Crystals of three elements and their Poisson's ratio, longitudinal speed of sound and minimum optical phonon frequency

We consider here 13 crystals of three elements, whose Poisson's ratio, longitudinal speed of sound and minimum optical phonon frequency were computed with PET-OMAD-S in UPET and are listed in the table that follows.

```
crystal    structure  Poisson's ratio  longitudinal speed of sound (km/s)  min. optical phonon at Γ (cm⁻¹)
ZnCd3S4        P-4m2             0.36                                4.37                               46
HgSnSe2       P4/mmm             0.36                                3.32                               30
HfTaC2           R3m             0.36                                4.98                               91
Sc5AlN6          R32             0.30                                8.53                               86
In5As3P2         R3m             0.30                                4.20                               32
AlGa2As3      Cmc2_1             0.27                                4.92                               49
Si5Ge7Sn2       Imm2             0.27                                5.04                               38
ZrTaN2          Pmma             0.26                                6.53                              112
NaInS2          R-3m             0.25                                4.64                              121
CaFe2As2      I4/mmm             0.23                                5.30                              152
NaYS2           R-3m             0.22                                5.22                              126
LiAlO2          R-3m             0.22                                8.89                              242
LaOF            R-3m             0.21                                6.09                              111
```

The minimum optical phonon frequency ranges from 30 cm⁻¹ for HgSnSe2 to 242 cm⁻¹ for LiAlO2. The Poisson's ratio and the minimum optical phonon frequency broadly move in opposite directions: where the one is higher, the other is usually lower. Compare HfTaC2 with Si5Ge7Sn2. With 0.36 against 0.27, HfTaC2 has a higher Poisson's ratio, yet its minimum optical phonon frequency of 91 cm⁻¹ is higher than the 38 cm⁻¹ of Si5Ge7Sn2.